I ran PBEsol calculations in CP2K for 12 crystals of three elements, and the table below gives the formation energy and maximum atomic spin moment that came out of them. The mean atomic mass in the table is not a result of the calculations but follows directly from the formula.

| crystal | mean atomic mass (u) | formation energy (eV/atom) | max. spin moment of an atom (μB) |
|---|---|---|---|
| Cr3WSb4 (P2/m) | 103 | 0.347 | 3.367 |
| MnCoSn (P6_3/mmc) | 78 | 0.205 | 3.327 |
| MnWSn (P6_3/mmc) | 119 | 0.900 | 2.989 |
| FeCo2Ni (C2/m) | 58 | 0.047 | 2.734 |
| V2Ge2Te5 (P-3m1) | 98 | -0.102 | 2.593 |
| Mn2GeB (Pmn2_1) | 48 | -0.027 | 2.051 |
| HfV3O8 (Pm) | 38 | -2.622 | 1.244 |
| BiVO4 (P-4m2) | 54 | -1.472 | 1.125 |
| CaTi2S4 (I4_1/amd) | 38 | -1.595 | 1.043 |
| CoPtB (Ima2) | 88 | -0.113 | 0.812 |
| Al2CoPt (P2_1) | 77 | -0.683 | 0.797 |
| VPbO4 (Cmmm) | 54 | -1.570 | 0.780 |

No crystal in the table has a formation energy above that of MnWSn, which is 0.900 eV/atom, or below that of HfV3O8, which is -2.622 eV/atom. The maximum atomic spin moment and the formation energy broadly go together here, so that a larger maximum atomic spin moment usually comes with a higher formation energy. Not every pair fits, though. HfV3O8 has a maximum atomic spin moment of 1.244 μB and Al2CoPt one of 0.797 μB, so HfV3O8 is the one with the larger maximum atomic spin moment, and still its formation energy of -2.622 eV/atom is lower than the -0.683 eV/atom of Al2CoPt. The mean formation energy is -1.888 eV/atom for the 3 crystals that contain oxygen and -0.113 eV/atom for all the others.